### Fermi velocity, density of states near the Fermi level, degree of spin polarisation near the Fermi level and maximum atomic spin moment in a set of crystals of the CsCl type

This table collects LDA results for the Fermi velocity, density of states near the Fermi level, degree of spin polarisation near the Fermi level and maximum atomic spin moment of 10 crystals of the CsCl type. I performed the calculations with FLEUR. The geometries come from an earlier relaxation with PBE, not from the method used for the properties.

| crystal | mean Fermi velocity (×10⁵ m/s) | DOS within 0.2 eV of the Fermi level (states/eV per atom) | degree of spin polarisation (%) | max. spin moment of an atom (μB) |
|---|---|---|---|---|
| CoRh | 2.5 | 2.0 | 50.53 | 1.988 |
| VFe | 2.5 | 1.5 | 58.30 | 0.802 |
| TiAg | 2.3 | 1.5 | 1.71 | 0.519 |
| CoAg | 2.7 | 1.3 | 77.08 | 1.680 |
| MnFe | 2.9 | 1.3 | 51.58 | 1.658 |
| FeRh | 2.8 | 1.2 | 70.64 | 3.126 |
| BeCo | 3.3 | 1.1 | 28.96 | 0.238 |
| MnRh | 3.9 | 0.8 | 73.83 | 3.354 |
| MnRu | 4.5 | 0.7 | 65.36 | 2.853 |
| MnAu | 5.4 | 0.7 | 53.13 | 3.826 |

As a rule, though not without exceptions, the crystals with a higher Fermi velocity are those whose density of states near the Fermi level is lower. An exception: CoRh has a higher Fermi velocity than TiAg (2.5 ×10⁵ m/s against 2.3 ×10⁵ m/s), yet its density of states near the Fermi level of 2.0 states/eV per atom is higher than the 1.5 states/eV per atom of TiAg.